Table of calculated electron mean free path at 300 K, density of states near the Fermi level and c-axis phonon-limited resistivity at 300 K for crystals of space group P4/mmm

The table lists the calculated electron mean free path at 300 K, density of states near the Fermi level and c-axis phonon-limited resistivity at 300 K of 9 crystals of space group P4/mmm. All values were obtained with r2SCAN in the unnamed code.

```
crystal  electron mean free path at 300 K (nm)  DOS within 0.2 eV of the Fermi level (states/eV per atom)  c-axis phonon-limited resistivity at 300 K (μΩ cm)
Y3Zn2Ag                                      3                                                      0.771                                                  58
Y3Zn2Cu                                      3                                                      0.758                                                  58
Y3Zn2Au                                      4                                                      0.686                                                  61
TaAl6Cu                                      5                                                      0.498                                                  30
In4NiPd                                     16                                                      0.413                                                   7
In4CuAu                                     17                                                      0.321                                                   7
Al3Cu                                       21                                                      0.279                                                   5
NbAlRu2                                     25                                                      0.269                                                  26
AlNi5As                                     30                                                      0.190                                                   9
```

A mean electron mean free path at 300 K of 3 nm is obtained for the 3 crystals that contain zinc, compared with 19 nm for the rest. The densities of states near the Fermi level and electron mean free paths at 300 K in the table are broadly anticorrelated: crystals with a higher density of states near the Fermi level mostly show a shorter electron mean free path at 300 K.